## Computed Debye temperature, Poisson's ratio and lattice parameter a of crystals with the rock-salt structure

The table lists Debye temperature, Poisson's ratio and lattice parameter a for 8 crystals with the rock-salt structure, calculated at the PET-OMAD-S level with UPET.

```
crystal  elastic Debye temperature (K)  Poisson's ratio  a (Å)
HfP                                328             0.31   5.18
ScP                                523             0.25   5.25
LaN                                348             0.36   5.29
CsF                                170             0.31   5.95
LaSe                               189             0.40   6.02
BaS                                243             0.27   6.35
CsCl                               134             0.30   6.89
CsBr                               111             0.30   7.19
```

- As a rule, though not strictly, the lattice parameter a falls as the Debye temperature rises in this table.
- Compare BaS with CsF: the Debye temperature is 243 K against 170 K, while the lattice parameter a is 6.35 Å against 5.95 Å, so the lattice parameter a of BaS is larger despite its higher Debye temperature.
- Along CsF 5.95 Å, CsCl 6.89 Å, CsBr 7.19 Å, where only one element changes down its group, the lattice parameter a rises at each step.